# Table of minimum optical phonon frequency, elastic constant C11, transverse speed of sound and Poisson's ratio for crystals that contain antimony

The table lists the minimum optical phonon frequency, elastic constant C11, transverse speed of sound and Poisson's ratio of 9 crystals that contain antimony, calculated with SevenNet-l3i5 in SevenNet 0.13.0.

| crystal | min. optical phonon at Γ (cm⁻¹) | C11 (GPa) | transverse speed of sound (km/s) | Poisson's ratio |
|---|---|---|---|---|
| InSbF6 (R-3) | -26.5 | 23.15 | 1.163 | 0.324 |
| InSb (wurtzite) | 25.5 | 53.51 | 1.450 | 0.360 |
| TiAlSb2 (P-4m2) | 47.6 | 55.32 | 1.471 | 0.409 |
| In4Sb3P (P-4m2) | 32.1 | 63.33 | 1.734 | 0.332 |
| In3SbAs2 (P3m1) | 31.9 | 67.72 | 1.799 | 0.324 |
| AlInSbN (R3m) | 57.3 | 76.29 | 1.678 | 0.392 |
| Al2SbAs (P-4m2) | 83.1 | 88.63 | 2.439 | 0.328 |
| Al3GaSb2P2 (P-4m2) | 62.1 | 101.45 | 2.729 | 0.293 |
| Na2TaSbO6 (R-3) | 73.8 | 264.05 | 3.492 | 0.275 |

No crystal in the table exceeds the elastic constant C11 of Na2TaSbO6 (264.05 GPa), and none falls below that of InSbF6 (23.15 GPa). Where the transverse speed of sound is higher, the elastic constant C11 is mostly higher too. An exception is In4Sb3P: its transverse speed of sound is higher than that of AlInSbN (1.734 km/s against 1.678 km/s), yet its elastic constant C11 is lower (63.33 GPa against 76.29 GPa). The 5 crystals that contain indium have a mean elastic constant C11 of 56.80 GPa, the others one of 127.36 GPa.

Negative values among the phonon frequencies tabulated here represent imaginary modes. Their presence shows that the structure does not remain stable in this form.